Calculations with PET-OMAD-S in UPET gave the defect formation energy and maximum shift of a host atom listed here. The table holds 17 copper interstitials.

```
crystal	crystal structure	defect	defect formation energy (eV)	max. shift of a host atom (Å)
MgCdSn2O6	R3	Cu interstitial, cell of 41 atoms	2.75	0.363
SnC	P6_3mc	Cu interstitial, cell of 33 atoms	2.14	0.101
LaCu5	P6/mmm	Cu interstitial, cell of 37 atoms	0.71	1.387
Sc2CO	P-6m2	Cu interstitial, cell of 33 atoms	0.88	0.160
Ga4P3N	P-43m	Cu interstitial, cell of 33 atoms	0.93	0.107
In4Sb3As	P-43m	Cu interstitial, cell of 33 atoms	0.86	0.065
Pb4TeSe3	Pm-3m	Cu interstitial, cell of 33 atoms	0.61	0.389
WP2	C2/m	Cu interstitial, cell of 37 atoms	2.18	0.248
Al2Cu	CdI2 type	Cu interstitial, cell of 28 atoms	1.49	0.323
SiC	P6_3mc	Cu interstitial, +3.6% biaxial strain in the (0001) plane, cell of 33 atoms	3.82	0.122
Ga2AsP	Pm	Cu interstitial, cell of 25 atoms	1.33	0.112
AlGa3Sb4	P-43m	Cu interstitial, cell of 33 atoms	1.02	0.102
Zn4SiGeO8	I-4	Cu interstitial, cell of 29 atoms	3.19	1.200
TaSi3Ge2C2	Pm	Cu interstitial, cell of 33 atoms	0.22	0.613
GaIn3O6	R3	Cu interstitial, cell of 41 atoms	2.82	0.324
SnS2	Fd-3m	Cu interstitial, cell of 25 atoms	-0.66	0.046
SnSO	P2_13	Cu interstitial, cell of 25 atoms	0.89	0.356
```

Maximum shift of a host atom does not tell us much about defect formation energy here. There is no clear pattern. The defect energies assume neutral defects. The reference for exchanged atoms is the pure elements.